## Crystals of two elements: volume per atom and density

For 9 crystals of two elements, the volume per atom and density were calculated with r2SCAN, using VASP. The values are given in the table below.

| crystal | volume per atom (Å³) | density (g/cm³) |
|---|---|---|
| ZnO (P4_2/mnm) | 12.40 | 5.45 |
| Al3Ag (Cu3Au type) | 16.40 | 4.78 |
| TiSi (rock salt) | 16.51 | 3.82 |
| MgAu3 (Cu3Au type) | 17.31 | 14.75 |
| SnO (wurtzite) | 21.45 | 5.21 |
| WSe (rock salt) | 22.57 | 9.67 |
| SnSe (NiAs type) | 27.69 | 5.93 |
| In2Sb (P4/nmm) | 28.07 | 6.93 |
| CsH (NiAs type) | 32.64 | 3.41 |

The lowest density is obtained for CsH, with 3.41 g/cm³, and the highest for MgAu3, with 14.75 g/cm³. The density and the volume per atom do not appear to be related in any clear way here. The relation used is: density = 1.6605 × mean atomic mass / volume per atom, where the mass is in u, the volume in Å³ and the density in g/cm³.